For 17 crystals that contain gallium, the effective electron mass, band gap and effective hole mass were calculated with PBEsol using GPAW, and the results are given below. Structural relaxation had been done earlier with PBE, and those structures were used as input. Mean atomic masses were taken from the formulas and did not come from the calculations.

```
crystal,structure,mean atomic mass (u),electron mass (mₑ),band gap (eV),hole mass (mₑ)
ScGa2InO6,P-3m1,40,0.28,1.86,2.059
GaAlSb2,Pmc2_1,85,0.03,0.34,0.080
AlGa2As3,R3,65,0.04,0.48,0.110
ScGaN2,Cm,36,0.35,2.47,1.902
AlGa4P5,I-4,46,0.33,1.56,0.226
Al5GaN6,P31m,24,0.28,3.57,0.623
GaBSbAs,R3m,69,0.30,0.63,0.131
Al2Ga3In3P8,C2,53,0.11,1.30,0.207
Al5GaSb6,P3m1,78,0.06,0.55,0.118
YAlGaN3,Cm,38,0.67,2.34,1.223
AlGa5As6,C222,69,0.03,0.40,0.068
AlGaBi2O6,R-3,61,0.37,2.50,1.049
AlGa3O6,Cm,33,0.26,2.40,4.178
Al5GaAs6,P3m1,55,0.09,1.13,0.200
Al2Ga3InP6,Cm,47,0.12,1.22,0.239
Al3Ga2Sb2As3,Cm,69,0.05,0.41,0.103
YSc2GaN4,P4mm,38,0.46,0.31,0.353
```

The calculated effective hole mass was largest for AlGa3O6 (4.178 mₑ) and smallest for AlGa5As6 (0.068 mₑ). Crystals with a larger effective hole mass mostly had a lower mean atomic mass.

ScGa2InO6 was an exception when compared with Al5GaN6. Its effective hole mass was larger, 2.059 mₑ against 0.623 mₑ, and yet its mean atomic mass was higher, 40 u against 24 u. The mean effective hole mass was 2.429 mₑ for the 3 crystals that contain oxygen, and 0.399 mₑ for the rest.